The table lists 15 crystals of space group Im-3m with their volume per atom and formation energy, calculated with PET-OMat-S in UPET 0.3.1. Unlike the other columns, the mean atomic mass comes directly from the formula, not from the calculations.

| crystal | volume per atom (Å³) | formation energy (eV/atom) | mean atomic mass (u) |
|---|---|---|---|
| Hg4Pt | 25.90 | −0.07 | 199 |
| FeAu7 | 17.51 | 0.11 | 179 |
| TaAg4W3 | 16.88 | 1.03 | 145 |
| In7Pd3 | 22.28 | −0.38 | 112 |
| Ga7Pd3 | 17.84 | −0.41 | 81 |
| Ti4Pd7Ge6 | 16.00 | −0.52 | 81 |
| MnGa4 | 17.66 | −0.18 | 67 |
| Li3ZnAg4 | 15.86 | −0.22 | 65 |
| Al3Ni4Pt | 12.40 | −0.56 | 64 |
| Mn3Co5 | 11.62 | −0.01 | 57 |
| Mn3Ni5 | 11.83 | −0.03 | 57 |
| AgS3 | 17.45 | 0.33 | 51 |
| Al7Pd3 | 16.92 | −0.55 | 51 |
| Al3Ni4Ge | 12.11 | −0.51 | 49 |
| TiAl3Co4 | 11.99 | −0.58 | 46 |

Hg4Pt has the largest volume per atom in the table, 25.90 Å³, and Mn3Co5 the smallest, 11.62 Å³. Comparing any two crystals, the one with the larger volume per atom usually has the higher mean atomic mass too. For MnGa4 and TaAg4W3, the volume per atom is 17.66 Å³ and 16.88 Å³, and the mean atomic mass is 67 u and 145 u. Here the crystal with the larger volume per atom has the lower mean atomic mass, against the tendency. One element descends its group in the series Al7Pd3 16.92 Å³, Ga7Pd3 17.84 Å³, In7Pd3 22.28 Å³, and the volume per atom becomes larger at each step.